Crystals that contain yttrium and their volume per atom, minimum direct gap, maximum zone-centre phonon frequency without LO shift and minimum optical phonon frequency

Here you find calculated volume per atom, minimum direct gap, maximum zone-centre phonon frequency without LO shift and minimum optical phonon frequency for 7 crystals that contain yttrium. The method is PBE, and the program is VASP 6.6.1.

```json
[
  {"crystal": "YAl2N3 (P-3m1)", "volume per atom (Å³)": 10.517, "minimum direct gap (eV)": 1.5, "max. phonon at Γ, no LO shift (cm⁻¹)": 698.86, "min. optical phonon at Γ (cm⁻¹)": 132.78},
  {"crystal": "YAlSi2O7 (C2)", "volume per atom (Å³)": 11.240, "minimum direct gap (eV)": 4.8, "max. phonon at Γ, no LO shift (cm⁻¹)": 960.25, "min. optical phonon at Γ (cm⁻¹)": 103.83},
  {"crystal": "YSc2GaN4 (P4mm)", "volume per atom (Å³)": 12.233, "minimum direct gap (eV)": 0.5, "max. phonon at Γ, no LO shift (cm⁻¹)": 596.80, "min. optical phonon at Γ (cm⁻¹)": -172.25},
  {"crystal": "YSc2InN4 (R3m)", "volume per atom (Å³)": 12.696, "minimum direct gap (eV)": 1.6, "max. phonon at Γ, no LO shift (cm⁻¹)": 591.78, "min. optical phonon at Γ (cm⁻¹)": 94.52},
  {"crystal": "Y3InN4 (C2/m)", "volume per atom (Å³)": 14.356, "minimum direct gap (eV)": 1.4, "max. phonon at Γ, no LO shift (cm⁻¹)": 544.85, "min. optical phonon at Γ (cm⁻¹)": 91.11},
  {"crystal": "YTlO3 (R32)", "volume per atom (Å³)": 15.042, "minimum direct gap (eV)": 1.3, "max. phonon at Γ, no LO shift (cm⁻¹)": 528.64, "min. optical phonon at Γ (cm⁻¹)": 93.68},
  {"crystal": "Y2SeO2 (P-3m1)", "volume per atom (Å³)": 17.501, "minimum direct gap (eV)": 2.5, "max. phonon at Γ, no LO shift (cm⁻¹)": 444.89, "min. optical phonon at Γ (cm⁻¹)": 133.37}
]
```

Crystals with a higher maximum zone-centre phonon frequency without LO shift tend to have a smaller volume per atom. Not all crystals follow it. YAlSi2O7 has a higher maximum zone-centre phonon frequency without LO shift than YAl2N3, 960.25 cm⁻¹ versus 698.86 cm⁻¹. Its volume per atom, however, is larger: 11.240 Å³ versus 10.517 Å³. 3 crystals in the table contain oxygen. Their mean volume per atom is 14.594 Å³. For the others, the mean is 12.450 Å³. In this table, imaginary phonon frequencies are listed as negative numbers. A single such frequency is enough to show that the structure is not stable in this form. These calculations do not show whether all of these crystals can be made. Some exist only on paper.